Here we collect 11 crystals of four elements and list their density and minimum direct gap. All values were calculated with PBE, using VASP.

| crystal | structure | density (g/cm³) | minimum direct gap (eV) |
|---|---|---|---|
| CsSnBrCl2 | P4/mmm | 3.6 | 0.7 |
| K2SnI3Br3 | Fmm2 | 3.7 | 0.5 |
| ZrSi2Ge3N8 | Pm | 4.4 | 2.2 |
| Al3Ga2Sb4As | Imm2 | 4.5 | 0.5 |
| Ca4BiSbO | I4mm | 4.5 | 1.2 |
| SrCaZr2O6 | Fm-3m | 4.7 | 3.3 |
| RbLaZr2O6 | Amm2 | 5.7 | 3.5 |
| Zn2Cd3HgTe6 | Cm | 5.8 | 0.3 |
| AlGaIn2N4 | Fmm2 | 5.9 | 0.7 |
| Ba3Nb2PbO9 | P-3m1 | 6.4 | 2.4 |
| SnPb4Te2Se3 | Cm | 7.5 | 0.4 |

The minimum direct gap and the density of these crystals do not follow each other in any clear way. Of all the crystals listed, SnPb4Te2Se3 has the highest density (7.5 g/cm³) and CsSnBrCl2 the lowest (3.6 g/cm³).